Each of the 8 crystals that contain oxygen in the table was calculated with r2SCAN using the unnamed plane-wave code, and the columns give their Young's modulus, elastic constant C44 and mean nearest-neighbour distance.

```
crystal           structure  Young's modulus (GPa)  C44 (GPa)  mean nearest-neighbour distance (Å)
ZrO2               P4_2/nmc                  189.4       27.5                                 2.07
Rh2O3                  R-3c                  293.8      168.0                                 2.03
CuBiO2                 R-3m                   57.8        8.7                                 1.95
BaCaSn2O6            P4/mmm                  238.9       83.1                                 2.19
BaZrO3     cubic perovskite                  250.2       90.9                                 2.28
MoO3                 P4/nmm                  178.0       42.5                                 1.79
CrReO4                P-43m                   42.7       17.6                                 1.81
Cu2O                  Pn-3m                   21.6        6.5                                 1.84
```

The largest mean nearest-neighbour distance in the table belongs to BaZrO3 (2.28 Å), the smallest to MoO3 (1.79 Å). As a rule, though not always, a crystal with a larger mean nearest-neighbour distance also has a higher Young's modulus. The trend does not hold for BaCaSn2O6 and Rh2O3. With 2.19 Å, BaCaSn2O6 has the larger mean nearest-neighbour distance (against 2.03 Å for Rh2O3), but its Young's modulus is lower: 238.9 GPa against 293.8 GPa. One more exception involves Cu2O and MoO3. If we compare the two, the mean nearest-neighbour distance of Cu2O is larger, 1.84 Å against 1.79 Å. Its Young's modulus, however, is lower: 21.6 GPa for Cu2O and 178.0 GPa for MoO3.